# Crystals with the cubic perovskite structure: density, volume per atom and band gap

For 15 crystals with the cubic perovskite structure, the density, volume per atom and band gap were calculated with revTPSS. The calculations were run in VASP, and the results are collected in the table below. Mean atomic masses are taken from the formula of each crystal.

```json
[
  {"crystal": "BaPbO3", "density (g/cm³)": 8.04, "volume per atom (Å³)": 16.214, "band gap (eV)": 0.0, "mean atomic mass (u)": 78.51},
  {"crystal": "LaAlO3", "density (g/cm³)": 6.53, "volume per atom (Å³)": 10.876, "band gap (eV)": 3.4, "mean atomic mass (u)": 42.78},
  {"crystal": "SrZrO3", "density (g/cm³)": 5.23, "volume per atom (Å³)": 14.409, "band gap (eV)": 3.4, "mean atomic mass (u)": 45.37},
  {"crystal": "SrSnO3", "density (g/cm³)": 6.15, "volume per atom (Å³)": 13.742, "band gap (eV)": 1.3, "mean atomic mass (u)": 50.87},
  {"crystal": "CsPbBr3", "density (g/cm³)": 4.56, "volume per atom (Å³)": 42.233, "band gap (eV)": 1.8, "mean atomic mass (u)": 115.96},
  {"crystal": "LaLuO3", "density (g/cm³)": 8.33, "volume per atom (Å³)": 14.419, "band gap (eV)": 1.5, "mean atomic mass (u)": 72.38},
  {"crystal": "BaBiO3", "density (g/cm³)": 7.77, "volume per atom (Å³)": 16.856, "band gap (eV)": 0.0, "mean atomic mass (u)": 78.86},
  {"crystal": "CsCaBr3", "density (g/cm³)": 3.64, "volume per atom (Å³)": 37.677, "band gap (eV)": 4.8, "mean atomic mass (u)": 82.54},
  {"crystal": "KTaS3", "density (g/cm³)": 4.61, "volume per atom (Å³)": 22.759, "band gap (eV)": 0.0, "mean atomic mass (u)": 63.25},
  {"crystal": "GaInO3", "density (g/cm³)": 7.00, "volume per atom (Å³)": 11.039, "band gap (eV)": 0.0, "mean atomic mass (u)": 46.51},
  {"crystal": "KTaO3", "density (g/cm³)": 6.89, "volume per atom (Å³)": 12.916, "band gap (eV)": 2.2, "mean atomic mass (u)": 53.61},
  {"crystal": "KTaSe3", "density (g/cm³)": 5.78, "volume per atom (Å³)": 26.274, "band gap (eV)": 0.0, "mean atomic mass (u)": 91.39},
  {"crystal": "AlGaO3", "density (g/cm³)": 4.99, "volume per atom (Å³)": 9.629, "band gap (eV)": 0.0, "mean atomic mass (u)": 28.94},
  {"crystal": "CaHfO3", "density (g/cm³)": 6.49, "volume per atom (Å³)": 13.642, "band gap (eV)": 3.8, "mean atomic mass (u)": 53.31},
  {"crystal": "TiBiO3", "density (g/cm³)": 8.25, "volume per atom (Å³)": 12.269, "band gap (eV)": 0.0, "mean atomic mass (u)": 60.97}
]
```

The volume per atom ranges from 9.629 Å³ for AlGaO3 to 42.233 Å³ for CsPbBr3. The volume per atom and the mean atomic mass tend to increase together. The tendency does not hold for SrZrO3 and TiBiO3. Of the two, SrZrO3 has the larger volume per atom, at 14.409 Å³ compared with 12.269 Å³. Its mean atomic mass, however, is lower: 45.37 u compared with 60.97 u. SrSnO3 and KTaO3 form a second exception. SrSnO3 has the larger volume per atom of the two, at 13.742 Å³ against 12.916 Å³. Its mean atomic mass, however, is lower than that of KTaO3, at 50.87 u against 53.61 u. Averaged over the 11 crystals that contain oxygen, the volume per atom is 13.274 Å³. The remaining crystals average 32.236 Å³.